Here you will find 18 crystals of four elements, each with its density and volume per atom. None of these values are measured. They come from SevenNet-0+D3(BJ) calculations run in SevenNet 0.13.0.

| crystal | structure | density (g/cm³) | volume per atom (Å³) |
|---|---|---|---|
| Ca2CdSnCl8 | P4mm | 3.07 | 26.816 |
| Zr3HfSe6S2 | Pm | 5.81 | 23.596 |
| Ti2SnPb3O9 | Cmmm | 8.46 | 12.823 |
| Li6PClO5 | F-43m | 2.26 | 10.613 |
| ZrTiPb2O6 | I4/m | 8.11 | 13.291 |
| GaIn3Se3S | P3m1 | 5.16 | 27.485 |
| Y2ScGaN4 | R-3m | 5.84 | 12.389 |
| ScAl6InN8 | R-3m | 4.95 | 9.095 |
| Sr2ZrTiO6 | I4/m | 5.22 | 13.042 |
| LaLuAl2O6 | Pmma | 7.40 | 10.407 |
| Ru2SnSeS2 | Pc | 7.40 | 17.357 |
| Sb4SeS3I4 | Pm | 5.48 | 29.527 |
| AlGaCu2O4 | C2/m | 5.67 | 10.534 |
| HfTiPb2O6 | P2_1/c | 9.37 | 13.060 |
| Ca6SiGeO2 | P4/mmm | 3.05 | 20.345 |
| GaInAsP | P3m1 | 4.99 | 24.145 |
| LaScAl2O6 | I-42m | 5.45 | 10.175 |
| AlInCu2O4 | Imm2 | 5.78 | 11.957 |

Within this set, there is no clear link between density and volume per atom. To get the density, divide the mean atomic mass (in u) by the volume per atom (in Å³) and multiply by 1.6605. The result is in g/cm³. The largest volume per atom here is that of Sb4SeS3I4, 29.527 Å³, and the smallest is that of ScAl6InN8, 9.095 Å³.